**Band gap, mean nearest-neighbour distance and density for a set of crystals of space group R32**

With PBE in CP2K, the band gap, mean nearest-neighbour distance and density were calculated for 7 crystals of space group R32. The table collects the results. No calculation is needed for the mean atomic mass, which follows from the formula alone.

| crystal | band gap (eV) | mean nearest-neighbour distance (Å) | density (g/cm³) | mean atomic mass (u) |
|---|---|---|---|---|
| KLiNb2Se6 | 0.0 | 2.626 | 4.7 | 70.6 |
| GaInSe3 | 0.0 | 2.664 | 5.6 | 84.3 |
| Nb3Al2Mo3 | 0.0 | 2.619 | 7.8 | 77.6 |
| Nb3V3As2 | 0.0 | 2.545 | 7.9 | 72.7 |
| LuGaO3 | 2.7 | 2.081 | 8.0 | 58.5 |
| Cr3Ga2Mo3 | 0.0 | 2.463 | 8.7 | 72.9 |
| Ta2CuAgO6 | 0.7 | 2.042 | 8.9 | 62.9 |

The largest mean nearest-neighbour distance in the table belongs to GaInSe3, at 2.664 Å, and the smallest to Ta2CuAgO6, at 2.042 Å. Crystals with a larger mean nearest-neighbour distance mostly have a lower density, though not every pair follows this.

Not every pair follows this. GaInSe3 has a larger mean nearest-neighbour distance than KLiNb2Se6, 2.664 Å against 2.626 Å, yet its density is higher: 5.6 g/cm³ against 4.7 g/cm³. KLiNb2Se6 and Nb3Al2Mo3 have nearly the same mean nearest-neighbour distance (2.626 Å and 2.619 Å) but clearly different density: 4.7 g/cm³ against 7.8 g/cm³.

With PBE, calculated volumes tend to be slightly too large, so densities come out slightly too low.